## Band gaps for a set of crystals that contain fluorine

This table gives calculated values of band gaps for 10 crystals that contain fluorine. The calculations were done with PBEsol+D3(BJ) in GPAW. Before these calculations, the crystal structures were relaxed with a different method, PBEsol. The mean atomic mass is fixed by the formula alone, so it does not depend on the calculations.

| crystal | structure | mean atomic mass (u) | band gap (eV) |
|---|---|---|---|
| Li6MgF8 | Fm-3m | 14.53 | 8.40 |
| LiMgF3 | Cmcm | 17.65 | 7.21 |
| MgF2 | rutile | 20.77 | 6.93 |
| CaF2 | Pnma | 26.02 | 7.69 |
| SrCa3F8 | Pm-3m | 29.99 | 7.00 |
| KZnF3 | cubic perovskite | 32.29 | 3.66 |
| ZnF2 | rutile | 34.46 | 3.37 |
| KBiF6 | P4_2/mcm | 45.26 | 3.10 |
| CsS3F | R3m | 49.62 | 1.71 |
| BaIF | P4/nmm | 94.41 | 3.77 |

Broadly speaking, where the mean atomic mass is higher, the band gap is smaller. Compared with ZnF2, BaIF has the higher mean atomic mass (94.41 u against 34.46 u), yet its band gap of 3.77 eV is larger than the 3.37 eV of ZnF2. Keep in mind that PBEsol+D3(BJ) tends to give band gaps smaller than those measured.